### Table of densities of states at the Fermi level for crystals of four elements

For 6 crystals of four elements I computed the densities of states at the Fermi level using LDA as implemented in GPAW 26.7.0. The values are collected below. I used structures relaxed with PBEsol as input for these calculations. The mean atomic mass is determined by the formula and is not a computed result.

| crystal | DOS at the Fermi level (states/eV per atom) | mean atomic mass (u) |
|---|---|---|
| InBSbN (P3m1) | 0.14 | 65.3 |
| NbMnGaCo (F-43m) | 0.12 | 69.1 |
| GaInSbN (P3m1) | 0.24 | 80.1 |
| NbMnInCo (F-43m) | 0.24 | 80.4 |
| NiCuAg4Sn2 (P-4m2) | 0.37 | 98.9 |
| InTlSbN (P3m1) | 0.44 | 113.7 |

In this set the density of states at the Fermi level is lowest for NbMnGaCo (0.12 states/eV per atom) and highest for InTlSbN (0.44 states/eV per atom). Crystals with a higher mean atomic mass mostly have a higher density of states at the Fermi level as well, though not without exceptions. NbMnGaCo does not fit this: its mean atomic mass is higher than that of InBSbN (69.1 u against 65.3 u), yet its density of states at the Fermi level is lower (0.12 states/eV per atom against 0.14 states/eV per atom).